The table below lists the band gaps of 7 crystals of two elements, as I calculated them with SG4 in VASP 6.6.1. I had relaxed the crystal structures with HSE06+D3 before these calculations. I did not calculate the mean atomic mass. It follows directly from the formula of each crystal.

```
crystal,structure,band gap (eV),mean atomic mass (u)
GaS,P6_3/mmc,1.68,50.89
ZrSe2,CdI2 type,0.29,83.06
C5Cl4,P2_1/c,2.24,22.43
C5Br4,P2_1/c,1.98,42.19
C5F4,P2_1/c,3.04,15.12
ZrS2,CdI2 type,0.94,51.78
WS2,R3m,1.14,82.65
```

In this table the largest band gap belongs to C5F4, with 3.04 eV, and the smallest band gap to ZrSe2, with 0.29 eV. As a rule, the band gap falls as the mean atomic mass rises in this table, though not in every case. One deviation concerns WS2 and ZrS2: with 82.65 u against 51.78 u, WS2 has the higher mean atomic mass, yet its band gap, 1.14 eV, is larger than the 0.94 eV of ZrS2. Down the group, each replacement lowers the band gap: C5F4 3.04 eV, C5Cl4 2.24 eV, C5Br4 1.98 eV.